For 9 crystals that contain silicon we calculated the densities of states near the Fermi level with rSCAN, running Quantum ESPRESSO 7.5, and the results are summarised below. Relaxation of the structures had been done with PBEsol ahead of these runs. The mean atomic mass is not a calculated result but follows from the formula.

\begin{tabular}{lrr}
\hline
crystal & DOS within 0.2 eV of the Fermi level (states/eV per atom) & mean atomic mass (u) \\
\hline
WSi2 (I4/mmm) & 0.074 & 80.0 \\
TaSi2 (P6\_222) & 0.329 & 79.0 \\
NiSi (P4/mmm) & 0.383 & 43.4 \\
La2CuAgSi2 (P-6m2) & 0.545 & 84.2 \\
TiSi2 (Fddd) & 0.336 & 34.7 \\
SiC (Cm) & 0.201 & 20.0 \\
TiSi2 (fluorite) & 1.053 & 34.7 \\
CoPd2Si6 (P-3m1) & 0.181 & 48.9 \\
CoPt2Si6 (P-3m1) & 0.166 & 68.6 \\
\hline
\end{tabular}

At the top end, TiSi2 (fluorite) reaches a density of states near the Fermi level of 1.053 states/eV per atom, and at the bottom end WSi2 has 0.074 states/eV per atom. Across these crystals, the mean atomic mass shows no clear trend with the density of states near the Fermi level.